The following table contains calculated values: the density, formation energy, minimum direct gap and mean nearest-neighbour distance of 7 crystals of space group R3m that contain arsenic, obtained with PBE+D3(BJ) in VASP.

```
crystal    density (g/cm³)  formation energy (eV/atom)  minimum direct gap (eV)  mean nearest-neighbour distance (Å)
ScAsTe2Se             5.90                      -0.727                     0.38                                 2.78
Zn2AsI                5.13                      -0.307                     0.36                                 2.48
As4Te3S3              5.58                      -0.106                     0.33                                 2.69
SiPbAsP               5.20                       0.091                     0.86                                 2.37
SnPbAsP               5.54                       0.092                     0.65                                 2.59
GePbAsP               5.57                       0.128                     0.39                                 2.44
B2SbAs                5.75                       0.235                     1.42                                 2.11
```

The highest formation energy is found for B2SbAs and the lowest for ScAsTe2Se. The mean nearest-neighbour distance and the formation energy tend to move in opposite directions: where the mean nearest-neighbour distance is larger, the formation energy is usually lower. Not every pair follows this pattern. For As4Te3S3 the mean nearest-neighbour distance is 2.69 Å and for Zn2AsI it is 2.48 Å, so As4Te3S3 has the larger mean nearest-neighbour distance, yet the formation energy of As4Te3S3, -0.106 eV/atom, is higher than the -0.307 eV/atom of Zn2AsI. Along SiPbAsP 0.091 eV/atom, GePbAsP 0.128 eV/atom, SnPbAsP 0.092 eV/atom, where one element descends its group, the formation energy does not move steadily up or down. The 3 crystals that contain lead have a mean formation energy of 0.104 eV/atom, while the others have one of -0.226 eV/atom.